This table collects the density and volume per atom of 9 crystals that contain manganese. Each value was calculated in SevenNet with SevenNet-0.

| crystal | structure | density (g/cm³) | volume per atom (Å³) |
|---|---|---|---|
| ZrMn2 | cubic Laves | 7.67 | 14.506 |
| VMn | CsCl type | 7.38 | 11.907 |
| MnCo2Pd5 | Cmmm | 10.24 | 14.284 |
| MnBi | NiAs type | 9.45 | 23.188 |
| Mn2ZnO4 | I4_1/a | 5.05 | 11.236 |
| MnNi | R-3m | 8.69 | 10.855 |
| MnS | wurtzite | 3.20 | 22.570 |
| TiMnP2 | P-3m1 | 4.65 | 14.707 |
| MnCo | WC type | 9.10 | 10.392 |

Here the volume per atom varies without clear regard to the density. Density in g/cm³ is obtained as 1.6605 times the mean atomic mass in u divided by the volume per atom in Å³. The highest density in the table belongs to MnCo2Pd5 (10.24 g/cm³), the lowest to MnS (3.20 g/cm³).